We calculated work function, mean nearest-neighbour distance and band gap for 10 films with (100) faces that contain oxygen. The method was PBE, and the program was the unnamed code.

| crystal | crystal structure | film | work function (eV) | mean nearest-neighbour distance (Å) | band gap (eV) |
|---|---|---|---|---|---|
| TiRuO4(100) | P-42_1m | 9.3 Å | 6.3 | 1.87 | 0.000 |
| IrO2(100) | rutile | 4.5 Å | 6.0 | 1.96 | 0.000 |
| Ir2SO3(100) | – | 9 Å, S at the surface | 5.4 | 2.01 | 0.000 |
| Ir5S2O8(100) | – | 11 Å, S at the surface | 5.4 | 2.01 | 0.000 |
| Ir5Se2O8(100) | – | 11 Å, Se at the surface | 4.9 | 2.02 | 0.000 |
| In3Cu5O4(100) | P2 | 9.0 Å | 3.7 | 1.97 | 0.000 |
| Y2BiO2(100) | I4/mmm | 7.8 Å | 3.3 | 2.37 | 0.000 |
| Ca4P2O(100) | I4/mmm | 6.8 Å | 3.1 | 2.52 | 0.000 |
| Na3WMo2O6(100) | C2/m | 10.1 Å | 3.1 | 2.08 | 0.000 |
| SrNb2PbO6(100) | I-42m | 11.5 Å | 3.1 | 2.09 | 0.000 |

Sorting by the work function roughly sorts the crystals by the mean nearest-neighbour distance in reverse. The tendency does not hold for Y2BiO2(100) and Na3WMo2O6(100). Y2BiO2(100) has a larger work function (3.3 eV vs. 3.1 eV). Its mean nearest-neighbour distance is nonetheless larger (2.37 Å vs. 2.08 Å). Of all entries, Ca4P2O(100) has the largest mean nearest-neighbour distance (2.52 Å). TiRuO4(100) has the smallest (1.87 Å).